For 9 crystals that contain antimony, the Debye temperature, formation energy and Poisson's ratio were computed at the SevenNet-0 level with SevenNet. The results are collected in the table.

| crystal | elastic Debye temperature (K) | formation energy (eV/atom) | Poisson's ratio |
|---|---|---|---|
| Mn4Co8Pb3Sb (Pm-3m) | 234.88 | 0.16 | 0.418 |
| AlGaTlSb3 (Imm2) | 160.19 | −0.07 | 0.363 |
| In3Sb2P (Imm2) | 161.79 | −0.12 | 0.357 |
| In8Sb3As2P3 (Pm) | 174.41 | −0.15 | 0.348 |
| Al3SbAs2 (P3m1) | 284.88 | −0.37 | 0.319 |
| Nb6AlSb (F4_132) | 354.17 | −0.23 | 0.346 |
| In5SbAs2P2 (R3m) | 189.39 | −0.18 | 0.334 |
| ThSbSe (P4/nmm) | 176.42 | −1.28 | 0.361 |
| In7Cu4Sb (R3m) | 143.05 | 0.00 | 0.413 |

The Poisson's ratio is mostly higher where the formation energy is higher. Against this trend, the Poisson's ratio of In5SbAs2P2 (0.334) is lower than that of ThSbSe (0.361), even though the formation energy of In5SbAs2P2 (−0.18 eV/atom) is higher than that of ThSbSe (−1.28 eV/atom). Among the crystals listed, Mn4Co8Pb3Sb has the highest formation energy, at 0.16 eV/atom, and ThSbSe the lowest, at −1.28 eV/atom.